Using UPET 0.3.1 with PET-OMat-S+D3(BJ), we calculated the outward shift of the neighbours, defect formation energy and maximum shift of a host atom of 11 point defects in crystals that contain arsenic. The table summarizes the values.

| crystal | crystal structure | defect | mean outward shift of neighbours (Å) | defect formation energy (eV) | max. shift of a host atom (Å) |
|---|---|---|---|---|---|
| TaAs | I4_1md | Ta-on-As antisite, cell of 36 atoms | 0.1 | 5.422 | 0.22 |
| Al3As2P | P3m1 | Al vacancy (next to 3 As and 1 P), cell of 23 atoms | -0.1 | 4.116 | 0.22 |
| Al2AsP | R3m | P vacancy, cell of 27 atoms | -0.2 | 4.025 | 0.45 |
| Al3Ga3AsP5 | P3m1 | P vacancy (site 5 of 5), cell of 35 atoms | -0.2 | 3.336 | 0.24 |
| B6As | R-3m | As-on-B antisite (next to 6 B), cell of 28 atoms | 0.2 | 3.238 | 0.27 |
| AlIn4As3P2 | R3m | Al-on-P antisite (next to 1 Al and 3 In), cell of 30 atoms | 0.1 | 2.906 | 0.17 |
| GaAlAs2 | Cm | As-on-Al antisite (site 1 of 2), −0.8% biaxial strain in the (100) plane, cell of 32 atoms | 0.1 | 2.164 | 0.13 |
| GaInAsP | P3m1 | Ga-on-As antisite, cell of 36 atoms | 0.0 | 1.872 | 0.05 |
| Al4SbAs2P | Pmm2 | Sb-on-P antisite, cell of 32 atoms | 0.2 | 1.238 | 0.21 |
| Al2SbAs | P-4m2 | Sb-on-As antisite, cell of 32 atoms | 0.2 | 0.631 | 0.15 |
| AlGaIn2As4 | Pmm2 | Al-on-Ga antisite, cell of 32 atoms | 0.0 | -0.240 | 0.01 |

In most cases, a larger maximum shift of a host atom goes together with a higher defect formation energy. Compare the As-on-B antisite in B6As and the Ta-on-As antisite in TaAs: the maximum shift of a host atom is larger for the As-on-B antisite in B6As (0.27 Å as opposed to 0.22 Å), yet the defect formation energy of the As-on-B antisite in B6As is lower, at 3.238 eV against 5.422 eV. Another exception is the Sb-on-P antisite in Al4SbAs2P compared with the As-on-Al antisite in GaAlAs2. The maximum shift of a host atom of the Sb-on-P antisite in Al4SbAs2P is larger, at 0.21 Å versus 0.13 Å, but its defect formation energy (1.238 eV) is lower than that of the As-on-Al antisite in GaAlAs2 (2.164 eV). At the upper end of the maximum shift of a host atom values is the P vacancy in Al2AsP, with 0.45 Å. At the lower end is the Al-on-Ga antisite in AlGaIn2As4, with 0.01 Å. Of the crystals in the table, 3 contain indium. Their mean maximum shift of a host atom is 0.08 Å, while the remaining crystals average 0.24 Å. Each defect is neutral, and the pure elements serve as the source and sink for the atoms exchanged.